Fermi velocity and density of states near the Fermi level of crystals of space group R3m

The numbers below are calculated, not measured. They give Fermi velocity and density of states near the Fermi level for 7 crystals of space group R3m, from LDA runs in Quantum ESPRESSO. The structures were relaxed first, with r2SCAN. These calculations used them as they were. I didn't calculate the mean atomic mass. It's taken from the formula of each crystal.

| crystal | mean atomic mass (u) | mean Fermi velocity (×10⁵ m/s) | DOS within 0.2 eV of the Fermi level (states/eV per atom) |
|---|---|---|---|
| HfTaSiC | 99.88 | 3.899 | 0.653 |
| ZnCuSe2 | 71.72 | 4.495 | 0.487 |
| TiTaSiC | 67.23 | 4.260 | 0.610 |
| Ti2AlC | 33.68 | 3.927 | 0.366 |
| TiCrSiC | 34.99 | 2.282 | 0.960 |
| TiVCN | 31.21 | 4.214 | 0.426 |
| HfTiCN | 63.09 | 6.464 | 0.311 |

HfTiCN has the lowest density of states near the Fermi level here, 0.311 states/eV per atom. At the other end is TiCrSiC, with 0.960 states/eV per atom. There is a rough inverse trend. A higher Fermi velocity mostly comes with a lower density of states near the Fermi level. Ti2AlC and ZnCuSe2 are a counterexample. With 4.495 ×10⁵ m/s against 3.927 ×10⁵ m/s, ZnCuSe2 has the higher Fermi velocity. But its density of states near the Fermi level is higher: 0.487 states/eV per atom, against 0.366 states/eV per atom for Ti2AlC. I split the table. The 3 crystals that contain silicon average 0.741 states/eV per atom in density of states near the Fermi level. The remaining ones average 0.397 states/eV per atom.